The table lists the maximum gap near the Fermi level and change in volume per atom of 10 point defects in crystals that contain carbon, all calculated with HSE06 in the unnamed plane-wave code.

| crystal | crystal structure | defect | max. gap near the Fermi level (eV) | change in volume (%) |
|---|---|---|---|---|
| SiC | R3m | 14.3% Sn | 1.525 | 7.33 |
| Al4CO4 | Cmc2_1 | 12.5% S | 2.984 | 5.35 |
| Mg2C | antifluorite | Se-doped, cell of 48 atoms | 1.147 | 2.47 |
| Hf2CN4 | P-3m1 | Bi-doped, cell of 28 atoms | 2.231 | 2.39 |
| Y2C3N6 | C2/m | Ga-doped, cell of 33 atoms | 2.972 | 2.22 |
| CaC2 | C2/m | Si-doped, cell of 72 atoms | 2.154 | 1.14 |
| Al4C3 | R-3m | Fe-doped, cell of 49 atoms | 1.390 | 0.16 |
| Al4SeC2S | I-4 | Cl-doped, cell of 64 atoms | 2.200 | -0.27 |
| Sc4C3 | I-43d | Mn-doped, cell of 28 atoms | 0.644 | -0.96 |
| LaCO | C2/m | Ti-doped, cell of 24 atoms | 3.110 | -6.65 |

Looking at change in volume per atom, the range runs from -6.65 % for Ti-doped LaCO up to 7.33 % for SiC with 14.3% Sn. Knowing the change in volume per atom here tells you little about the maximum gap near the Fermi level.